### On the elastic constant C11 and transverse speed of sound of crystals that contain strontium

Calculations with PET-OMAD-S in UPET 0.3.1 were made for 18 crystals that contain strontium, and the elastic constant C11 and transverse speed of sound obtained from them are listed below. The mean atomic mass listed in the table followed from the formula alone, not from the calculations.

| crystal | structure | C11 (GPa) | transverse speed of sound (km/s) | mean atomic mass (u) |
|---|---|---|---|---|
| BaSrZr2O6 | P4/mmm | 314 | 3.913 | 50 |
| SrGa2Ir3 | P6/mmm | 248 | 2.462 | 134 |
| SrAl2C2 | P-3m1 | 244 | 4.938 | 33 |
| SrIr2 | cubic Laves | 223 | 1.966 | 157 |
| Sr6ZrO8 | Fm-3m | 169 | 3.371 | 50 |
| SrZnCuGe2 | I-4m2 | 127 | 2.326 | 72 |
| SrGaGeH | P3m1 | 120 | 2.525 | 58 |
| SrZn3Cu2 | P6/mmm | 106 | 2.268 | 68 |
| SrPdGe3 | I4mm | 104 | 1.987 | 82 |
| SrCd2As2 | P-3m1 | 101 | 2.156 | 92 |
| Sr2FeH6 | Fm-3m | 99 | 2.798 | 26 |
| Sr2RuH6 | Fm-3m | 97 | 2.613 | 31 |
| SrIn2H2 | P-3m1 | 90 | 2.037 | 64 |
| SrLi2GeS4 | I-42m | 84 | 2.643 | 38 |
| SrSi2 | P4_332 | 84 | 2.974 | 48 |
| SrAgGe3 | I4mm | 82 | 1.803 | 83 |
| Sr6GaP5 | P6_3/mcm | 67 | 2.604 | 63 |
| NaSrAs | half-Heusler | 57 | 2.182 | 62 |

Among the crystals of the table, SrAl2C2 had the highest transverse speed of sound, at 4.938 km/s, and SrAgGe3 the lowest, at 1.803 km/s. Crystals with a higher transverse speed of sound tended to have a lower mean atomic mass. An exception was found in SrGa2Ir3 and SrIn2H2. Although the transverse speed of sound was higher for SrGa2Ir3 (2.462 km/s) than for SrIn2H2 (2.037 km/s), the mean atomic mass of SrGa2Ir3 was higher: 134 u against 64 u. With a transverse speed of sound of 1.966 km/s for SrIr2 and 1.987 km/s for SrPdGe3, the two were almost equal in this respect, yet their mean atomic mass differed clearly, at 157 u against 82 u.